**Computed distance to the site's neighbours, substitution energy and change in volume per atom for germanium-doped crystals**

For 15 germanium-doped crystals we calculated the distance to the site's neighbours, substitution energy and change in volume per atom with MACE-MPA-0, using MACE. The results are collected in the table below.

```
crystal     crystal structure                                                                defect  mean distance to neighbours (Å)  substitution energy (eV)  change in volume (%)
Fe4AsP                   P4mm                                            Ge-doped, cell of 24 atoms                            2.443                      0.19                  −0.3
BaGaCuP2                I-4m2                                            Ge-doped, cell of 25 atoms                            2.488                      1.00                   1.1
SiCO4                  C222_1                                            Ge-doped, cell of 24 atoms                            1.767                      3.58                   2.1
AuSn                NiAs type                                            Ge-doped, cell of 32 atoms                            2.916                      0.75                   0.5
Nb2GaC               P6_3/mmc                                            Ge-doped, cell of 32 atoms                            2.996                      0.07                  −0.4
ScInO3                    R32                                            Ge-doped, cell of 40 atoms                            2.003                      0.33                  −2.0
Pd5SnP                 P4/mmm                                            Ge-doped, cell of 28 atoms                            2.831                      0.62                  −1.1
Ga3AlN4                  P3m1                                            Ge-doped, cell of 32 atoms                            2.261                      5.06                   4.9
Ga2InSbAs2               Imm2     Ge-doped, −1% biaxial strain in the (001) plane, cell of 30 atoms                            2.577                      1.00                   0.4
Ti2SnC               P6_3/mmc  Ge-doped, +1.6% biaxial strain in the (0001) plane, cell of 32 atoms                            3.047                     −0.19                  −0.7
La3Sn4                   Cmcm                                            Ge-doped, cell of 28 atoms                            3.244                     −0.02                  −1.3
Ga3InO6                    R3                                            Ge-doped, cell of 40 atoms                            1.972                      1.04                   0.2
MgZnSi2O6                  R3                                            Ge-doped, cell of 40 atoms                            1.911                      2.96                   1.4
ZnSiAs2                 I-42d                                            Ge-doped, cell of 32 atoms                            2.466                      0.14                   0.5
Li2GaPTe               P4/mmm                                            Ge-doped, cell of 25 atoms                            2.584                      0.70                   1.6
```

In general, the substitution energy tends to be higher where the change in volume per atom is larger. The comparison of Ge-doped Li2GaPTe with Ge-doped Ga3InO6 runs counter to this trend. Although Ge-doped Li2GaPTe has the larger change in volume per atom of the two (1.6 % against 0.2 %), its substitution energy is lower (0.70 eV against 1.04 eV). The same holds for Ge-doped Nb2GaC relative to Ge-doped ScInO3. Although the change in volume per atom of Ge-doped Nb2GaC (−0.4 %) is larger than that of Ge-doped ScInO3 (−2.0 %), the substitution energy of Ge-doped Nb2GaC (0.07 eV) is lower than that of Ge-doped ScInO3 (0.33 eV). Of the crystals considered, Ge-doped Ga3AlN4 has the highest substitution energy, at 5.06 eV, whereas Ge-doped Ti2SnC, at −0.19 eV, has the lowest.

In each case the defect carries no charge, and the energy is referenced to exchange of atoms with the pure elements.